In this round I calculated band gap and mean nearest-neighbour distance for 17 single layers using VASP with r2SCAN, and I list the values here.

```
crystal	band gap (eV)	mean nearest-neighbour distance (Å)
BiSb5Te7Se2	0.808	2.96
NbReSe4	1.194	2.53
TaNbCS2	0.000	2.33
TiReSe4	0.000	2.52
ZrHf3S8	1.606	2.54
TaTe2	0.000	2.80
Al4GaInTe3Se3	2.162	2.51
SnO2	3.380	2.10
CrTe2	0.000	2.71
GaIn3Se4	1.903	2.58
TaNb3C2S4	0.000	2.33
YTeCl	2.200	2.90
Cd2I3Cl	2.730	2.88
HfPt2SnS8	1.277	2.43
Bi2BrCl5	3.707	2.75
Ga6TeSe5	2.237	2.46
GeSb2Se4	0.257	2.77
```

As far as these results go, there is no clear link between mean nearest-neighbour distance and band gap.